The table lists minimum direct gap and ionisation energy for 16 films that contain potassium, calculated with PBEsol in VASP.

| crystal | crystal structure | film | minimum direct gap (eV) | ionisation energy (eV) |
|---|---|---|---|---|
| K2SiF6(110) | Fm-3m | 5.7 Å | 6.9 | 8.3 |
| CsKSiF6(110) | F-43m | 9.1 Å | 6.6 | 8.0 |
| K2MgCl4(100) | I4/mmm | 9.8 Å | 4.9 | 6.3 |
| KNaF2(11-20) | R-3m | 8.7 Å | 4.8 | 5.8 |
| RbKCl2(110) | – | 9 Å, Rb at the surface | 4.4 | 5.6 |
| K2Na3Cl5(100) | I4/mmm | 6.3 Å | 4.1 | 5.8 |
| KCaCO3F(11-20) | P-6m2 | 7.6 Å | 4.0 | 5.8 |
| CsK2I3(110) | – | 10 Å, K at the surface | 2.9 | 5.2 |
| K2S(111) | antifluorite | 4.2 Å | 2.2 | 3.2 |
| CsKSe(110) | half-Heusler | 5.7 Å | 1.8 | 3.2 |
| KZnP(11-20) | P6_3/mmc | 8.1 Å | 1.4 | 3.8 |
| K2S3(100) | Cmc2_1 | 10.7 Å | 1.4 | 4.7 |
| K2Zn6O7(100) | P4_2/mnm | 10.8 Å | 1.1 | 5.1 |
| K3Na2Bi5S10(11-20) | – | 10 Å, Na at the surface | 1.1 | 4.8 |
| KMgAs(11-20) | P6_3mc | 4.5 Å | 1.0 | 3.0 |
| KVSe2(001) | C2/c | 5.2 Å | 0.2 | 4.0 |

Minimum direct gap and ionisation energy tend to rise together. Compared with K2Zn6O7(100), K2S(111) has the larger minimum direct gap (2.2 eV against 1.1 eV), yet its ionisation energy of 3.2 eV is lower than the 5.1 eV of K2Zn6O7(100). Likewise, CsKSe(110) has a larger minimum direct gap than K3Na2Bi5S10(11-20) (1.8 eV against 1.1 eV), and its ionisation energy (3.2 eV) is nonetheless lower than that of K3Na2Bi5S10(11-20) (4.8 eV). Of all entries, K2SiF6(110) has the highest ionisation energy and KMgAs(11-20) the lowest ionisation energy, at 8.3 eV and 3.0 eV.